## Computed formation energy, Young's modulus and bulk modulus for crystals of three elements

Calculated with PBE in the unnamed code, the formation energy, Young's modulus and bulk modulus of 9 crystals of three elements are collected in the table below.

| crystal | formation energy (eV/atom) | Young's modulus (GPa) | bulk modulus (GPa) |
|---|---|---|---|
| Ge3SnF8 (C2) | -2.1413 | 13.35 | 7.28 |
| MnPd2Sb (Pm-3m) | -0.2538 | 66.53 | 119.77 |
| MgHgS2 (P4/mmm) | -0.6589 | 72.81 | 71.38 |
| ZrTiS4 (P2_12_12) | -1.3112 | 91.26 | 54.01 |
| Al5GaAs6 (P31m) | -0.4596 | 97.50 | 66.20 |
| AlNi6Sn2 (P-62m) | -0.1780 | 115.63 | 141.68 |
| TiInO3 (cubic perovskite) | -2.0472 | 180.68 | 173.26 |
| YScN2 (C2) | -1.7390 | 310.94 | 173.88 |
| TaNb2N3 (R32) | -1.1367 | 541.93 | 321.33 |

For these crystals, knowing the formation energy says little about the bulk modulus.